**Films that contain oxygen: ionisation energy, electron affinity and minimum direct gap**

The ionisation energy, electron affinity and minimum direct gap given here for 7 films that contain oxygen are computed values. They come from revPBE calculations carried out with VASP 6.6.1. The atomic positions and cell shapes were taken from a prior PBEsol relaxation.

| crystal | crystal structure | film | ionisation energy (eV) | electron affinity (eV) | minimum direct gap (eV) |
|---|---|---|---|---|---|
| TiO2(100) | Pbcn | 9.1 Å | 7.635 | 5.2 | 2.479 |
| HfSiO4(010) | Cmmm | 6.5 Å | 7.186 | 5.1 | 2.121 |
| CaLi2SiO4(100) | I-42m | 12.6 Å | 6.732 | 2.6 | 4.085 |
| HfSnO4(010) | P2_1/m | 6.9 Å | 6.638 | 3.8 | 2.911 |
| YAlO3(100) | Pnma | 8.0 Å | 6.120 | 2.5 | 3.575 |
| GaInO3(0001) | R-3 | 18.8 Å | 5.998 | 4.2 | 1.812 |
| LaTaO4(001) | P2_1/c | 11.5 Å | 5.500 | 1.6 | 3.964 |

- There is a tendency for ionisation energy and electron affinity to move in the same direction. Crystals with a higher ionisation energy mostly show a larger electron affinity.
- The trend does not hold for CaLi2SiO4(100) and GaInO3(0001). CaLi2SiO4(100) has a higher ionisation energy than GaInO3(0001) (6.732 eV and 5.998 eV). Its electron affinity of 2.6 eV is still smaller than the 4.2 eV of GaInO3(0001).
- The ionisation energy of TiO2(100) is the highest in this set, at 7.635 eV. At the other end, LaTaO4(001) has an ionisation energy of 5.500 eV.